# Calculated band gap, electronic permittivity and maximum zone-centre phonon frequency without LO shift of crystals that contain oxygen

For 11 crystals that contain oxygen, I ran PBEsol calculations in the unnamed code and collected the band gap, electronic permittivity and maximum zone-centre phonon frequency without LO shift in the table below.

| crystal | structure | band gap (eV) | electronic relative permittivity | max. phonon at Γ, no LO shift (cm⁻¹) |
|---|---|---|---|---|
| LiNbO2 | P6_3/mmc | 1.66 | 8.546 | 703.98 |
| Nb6PbO16 | Amm2 | 1.67 | 6.827 | 855.21 |
| Al4CN2O | I-42m | 1.87 | 5.116 | 815.59 |
| In2Ge2O7 | C2/m | 1.99 | 3.995 | 979.23 |
| YAl2InO6 | Cm | 2.64 | 4.064 | 793.61 |
| LaAgO2 | R-3m | 2.97 | 4.951 | 579.64 |
| Zr2HfTiO8 | I-42m | 3.47 | 5.671 | 733.36 |
| HfTiO4 | P2_1/m | 3.54 | 3.591 | 981.80 |
| HfO2 | I4_1/amd | 4.37 | 4.188 | 645.58 |
| CaCO3 | R-3c | 5.05 | 2.796 | 1428.63 |
| SiO2 | P6_522 | 5.74 | 2.015 | 1234.54 |

The electronic permittivity and the maximum zone-centre phonon frequency without LO shift tend to move in opposite directions in this table. An exception to this is Nb6PbO16 compared with HfO2. Its electronic permittivity is higher (6.827 against 4.188), and still its maximum zone-centre phonon frequency without LO shift (855.21 cm⁻¹) is higher than that of HfO2 (645.58 cm⁻¹).

A further exception is LiNbO2 compared with LaAgO2. Its electronic permittivity is higher (8.546 vs. 4.951), while its maximum zone-centre phonon frequency without LO shift is higher (703.98 cm⁻¹ vs. 579.64 cm⁻¹). Of all entries, CaCO3 has the highest maximum zone-centre phonon frequency without LO shift (1428.63 cm⁻¹), while the maximum zone-centre phonon frequency without LO shift of LaAgO2 is lowest (579.64 cm⁻¹).